Surface energy and density of states near the Fermi level of films with (10-10) faces

The following table covers 10 films with (10-10) faces and gives their surface energy and density of states near the Fermi level as calculated with PBE in GPAW.

```
crystal          crystal structure    film  surface energy (J/m²)  DOS within 0.2 eV of the Fermi level (states/eV per atom)
Al6CuPt2(10-10)              P-3m1   7.2 Å                   1.50                                                       0.44
NiRu(10-10)                   R-3m   4.5 Å                   2.48                                                       2.06
HfN(10-10)               NiAs type  13.6 Å                   2.06                                                       0.34
Hf2TiC3(10-10)               P-3m1   8.4 Å                   3.83                                                       0.56
Co2NiSi6(10-10)              P-3m1  13.1 Å                   1.83                                                       0.39
HfTi2N3(10-10)               P-3m1  10.7 Å                   2.48                                                       0.47
Ni2Ge(10-10)              P6_3/mmc   7.0 Å                   1.55                                                       0.78
Na2AgSn(10-10)            P6_3/mmc   8.4 Å                   0.53                                                       0.72
YAlPd(10-10)                 P-62m   6.2 Å                   1.33                                                       0.68
TiAgGe(10-10)                P-62m   5.8 Å                   1.31                                                       0.94
```

Hf2TiC3(10-10) has the highest surface energy in the table, at 3.83 J/m², and Na2AgSn(10-10) the lowest, at 0.53 J/m². These results do not tie the surface energy to the density of states near the Fermi level in any consistent way. The mean surface energy is 2.79 J/m² over the 3 crystals that contain hafnium and 1.50 J/m² over the others.